Density of states near the Fermi level and mean nearest-neighbour distance of single layers

The table below lists the density of states near the Fermi level and mean nearest-neighbour distance of 7 single layers, calculated with PBEsol in VASP 6.6.1.

| crystal | DOS within 0.2 eV of the Fermi level (states/eV per atom) | mean nearest-neighbour distance (Å) |
|---|---|---|
| TaNbTe2S2 | 0.839 | 2.55 |
| VTe2 | 0.610 | 2.68 |
| TaNbSb2Te8 | 0.588 | 2.86 |
| PtWS4 | 0.461 | 2.36 |
| NbNiSe4 | 0.386 | 2.49 |
| Sc4SiCl4O | 0.304 | 2.47 |
| Sc4NCl4O | 0.260 | 2.35 |

As a rule, a larger mean nearest-neighbour distance goes with a higher density of states near the Fermi level in this table, with some exceptions. Compare TaNbSb2Te8 and TaNbTe2S2: the mean nearest-neighbour distance is larger for TaNbSb2Te8 (2.86 Å, against 2.55 Å), but the density of states near the Fermi level is lower (0.588 states/eV per atom, against 0.839 states/eV per atom).